The table below lists the density, bulk modulus, shear modulus and mean nearest-neighbour distance of 11 crystals that contain gallium, calculated with PET-OMat-S in UPET.

```
crystal         structure  density (g/cm³)  bulk modulus (GPa)  shear modulus (GPa)  mean nearest-neighbour distance (Å)
GaAl3N4             P-43m             3.93                 186                  119                               1.9144
GaNi2As            Pmn2_1             7.92                 129                   50                               2.3683
AlGaPt               R-3m             9.09                 110                   25                               2.5606
GaCuS2              I-42d             4.29                  75                   35                               2.3129
Ga2CdS4            spinel             4.33                  70                   26                               2.5011
Ga3In4AsP6            R3m             4.50                  62                   35                               2.4796
Al2GaInSbAs3           Pm             4.56                  54                   31                               2.5558
Ga3InSbAs3           Pmm2             5.22                  51                   30                               2.5478
GaIn2SbAs2             Cm             5.32                  46                   25                               2.6024
Al2GaIn3Sb3As3       P31m             4.90                  44                   22                               2.6492
Al2Ga2Bi3As          Fmm2             6.02                  42                   24                               2.6246
```

A higher shear modulus mostly went together with a smaller mean nearest-neighbour distance. Al2GaInSbAs3 and Ga2CdS4 went against this trend. Al2GaInSbAs3 had the higher shear modulus of the two (31 GPa against 26 GPa), yet its mean nearest-neighbour distance was larger: 2.5558 Å against 2.5011 Å. The upper end of the mean nearest-neighbour distance range was 2.6492 Å, for Al2GaIn3Sb3As3. The lower end was 1.9144 Å, for GaAl3N4.